# Results for crystals that contain copper: density, formation energy and mean nearest-neighbour distance

This table holds the calculated density, formation energy and mean nearest-neighbour distance of 8 crystals that contain copper. The calculations were done in the unnamed code at the HSE06 level.

| crystal | density (g/cm³) | formation energy (eV/atom) | mean nearest-neighbour distance (Å) |
|---|---|---|---|
| Cu3Pd (P6_3/mmc) | 9.6 | −0.16 | 2.6010 |
| Al2Ni3Cu (P4/mmm) | 7.1 | −0.48 | 2.4478 |
| Ga2CuAgSe4 (I-4) | 5.5 | −0.60 | 2.4566 |
| Cu3Au2Sn (C2) | 12.5 | −0.06 | 2.6822 |
| AlCuO2 (R-3m) | 5.1 | −2.19 | 1.8729 |
| Zn2AlCu5 (I4/mmm) | 7.7 | −0.15 | 2.5871 |
| Ti3Cu (Pm-3n) | 5.6 | 0.01 | 2.5619 |
| VCu2 (Immm) | 8.1 | 0.20 | 2.4362 |

The mean nearest-neighbour distance is largest for Cu3Au2Sn (2.6822 Å) and smallest for AlCuO2 (1.8729 Å). In most cases, the crystal with the higher density also has the larger mean nearest-neighbour distance. This does not hold for VCu2 and Ti3Cu. The density of VCu2 is higher (8.1 g/cm³ against 5.6 g/cm³), but its mean nearest-neighbour distance of 2.4362 Å is smaller than the 2.5619 Å of Ti3Cu.